Crystals of the CsCl type: formation energy, density of states near the Fermi level and lattice parameter a

The following table gathers calculated formation energy, density of states near the Fermi level and lattice parameter a for 14 crystals of the CsCl type. The calculations were performed in VASP at the revTPSS level.

```
crystal,formation energy (eV/atom),DOS within 0.2 eV of the Fermi level (states/eV per atom),a (Å)
HfOs,-0.70,0.145,3.2205
TiOs,-0.72,0.186,3.0655
ZrOs,-0.54,0.200,3.2532
ZnCu,-0.11,0.241,2.8883
TiRu,-0.77,0.245,3.0586
PtSi,-0.32,0.309,3.0426
InSn,-0.04,0.510,3.7303
WMo,-0.01,0.529,3.1525
InRh,-0.47,0.545,3.1933
NbMo,-0.13,0.585,3.2055
LaZn,-0.27,0.971,3.6803
CoMo,0.24,1.038,2.9776
TiRh,-0.71,1.382,3.0758
NbRu,-0.17,1.527,3.1480
```

One looks in vain here for a systematic link between the density of states near the Fermi level and the lattice parameter a. At 3.7303 Å, the lattice parameter a of InSn is the largest in the table, whereas that of ZnCu, at 2.8883 Å, is the smallest. Replacing one element by the one below it in the same group does not change the lattice parameter a in a consistent direction, as the series TiOs 3.0655 Å, ZrOs 3.2532 Å, HfOs 3.2205 Å shows.